## Defect formation energy, maximum shift of a host atom and outward shift of the neighbours across point defects in crystals that contain nitrogen

All values in the following table come from PET-OMAD-S calculations in UPET 0.3.1 and give the defect formation energy, maximum shift of a host atom and outward shift of the neighbours of 13 point defects in crystals that contain nitrogen.

```
crystal     crystal structure                                            defect  defect formation energy (eV)  max. shift of a host atom (Å)  mean outward shift of neighbours (Å)
ZrHfTiN3                 Imm2               Ti-on-Zr antisite, cell of 30 atoms                         0.098                          0.062                                 -0.05
Sc2GaN3                  Immm               Ga-on-Sc antisite, cell of 30 atoms                         3.858                          0.050                                 -0.03
Ti4CN3                   Pmmm   C-on-N antisite (site 1 of 2), cell of 32 atoms                         1.866                          0.027                                 -0.02
TiTaNbN3                  P-6               Ta-on-Ti antisite, cell of 36 atoms                         0.603                          0.033                                  0.01
HfTi5C3N3                  Pm   N-on-C antisite (site 2 of 3), cell of 24 atoms                        -2.091                          0.031                                  0.01
Sc3Ga2InN6                 Cm         N vacancy (site 2 of 6), cell of 23 atoms                         1.758                          0.160                                  0.01
VWN2                     Imm2                       W vacancy, cell of 31 atoms                         0.119                          0.106                                  0.06
Y2ScInN4                I-4m2                Y-on-Sc antisite, cell of 32 atoms                         0.219                          0.088                                  0.06
TaMoN2                    P-6        Mo vacancy (site 2 of 3), cell of 35 atoms                         0.368                          0.119                                  0.06
TaN                     P-62m        Ta vacancy (6-fold site), cell of 35 atoms                         3.716                          0.116                                  0.07
Sc5InN6                  C2/m        N vacancy (next to 6 Sc), cell of 35 atoms                         4.080                          0.097                                  0.08
ScHf6N8                 Fm-3m         N vacancy (5-fold site), cell of 59 atoms                         3.699                          0.121                                  0.10
AlB4Sb4N                  R3m  Al-on-B antisite (site 3 of 4), cell of 30 atoms                         1.023                          0.256                                  0.24
```

The outward shift of the neighbours ranges from -0.05 Å for the Ti-on-Zr antisite in ZrHfTiN3 up to 0.24 Å for the Al-on-B antisite in AlB4Sb4N. The outward shift of the neighbours and the maximum shift of a host atom broadly move together here, with a larger outward shift of the neighbours typically paired with a larger maximum shift of a host atom.

One exception to this is the N vacancy in Sc5InN6, which has a larger outward shift of the neighbours than the N vacancy in Sc3Ga2InN6 (0.08 Å against 0.01 Å), yet its maximum shift of a host atom of 0.097 Å is smaller than the 0.160 Å of the N vacancy in Sc3Ga2InN6. For the 4 crystals that contain titanium, the outward shift of the neighbours averages -0.01 Å, whereas the other crystals come to 0.07 Å on average.

All defects here are neutral, and the energies are given for atoms exchanged with the pure elements.